ABINIT 10.8.3 calculations with PBE gave the band gaps of the 17 crystals of space group C2 set out in the table. Before these calculations, all structures were relaxed with PBEsol. Mean atomic masses are worked out from the formulae alone and are not part of the computed results.

<table>
<tr><th>crystal</th><th>band gap (eV)</th><th>mean atomic mass (u)</th></tr>
<tr><td>Al2B3N5</td><td>3.342</td><td>16</td></tr>
<tr><td>SiC3O8</td><td>6.736</td><td>16</td></tr>
<tr><td>Si3CO8</td><td>5.982</td><td>19</td></tr>
<tr><td>SiO2</td><td>5.748</td><td>20</td></tr>
<tr><td>TiSi2O6</td><td>4.306</td><td>22</td></tr>
<tr><td>SnC3O8</td><td>2.949</td><td>24</td></tr>
<tr><td>Si3SnO8</td><td>3.611</td><td>28</td></tr>
<tr><td>Si3TeO8</td><td>3.860</td><td>28</td></tr>
<tr><td>Si2SnO6</td><td>3.391</td><td>30</td></tr>
<tr><td>WSi3O8</td><td>1.285</td><td>33</td></tr>
<tr><td>LuScSi2O7</td><td>4.781</td><td>35</td></tr>
<tr><td>LaYNb2O8</td><td>3.616</td><td>45</td></tr>
<tr><td>Ti2GaSeS2</td><td>0.000</td><td>51</td></tr>
<tr><td>AlAgAs2P2</td><td>0.950</td><td>58</td></tr>
<tr><td>Zn6TeSe3S2</td><td>1.393</td><td>68</td></tr>
<tr><td>Ta3Si2Ge4</td><td>0.000</td><td>99</td></tr>
<tr><td>Hg6TeSe3S2</td><td>0.000</td><td>136</td></tr>
</table>

There is a general tendency in the table for a higher mean atomic mass to go with a smaller band gap, although it does not hold for every pair. LuScSi2O7 goes against this: its mean atomic mass is higher than that of Al2B3N5 (35 u against 16 u), yet its band gap is larger (4.781 eV against 3.342 eV).

Another pair that goes against the trend is LaYNb2O8 and SnC3O8. The mean atomic mass of LaYNb2O8 is higher (45 u vs 24 u), but its band gap of 3.616 eV is larger than the 2.949 eV of SnC3O8. Taking only the 11 crystals that contain oxygen gives a mean band gap of 4.206 eV. The rest of the table gives 0.948 eV. As is usual with PBE, the band gaps here are likely smaller than measured ones.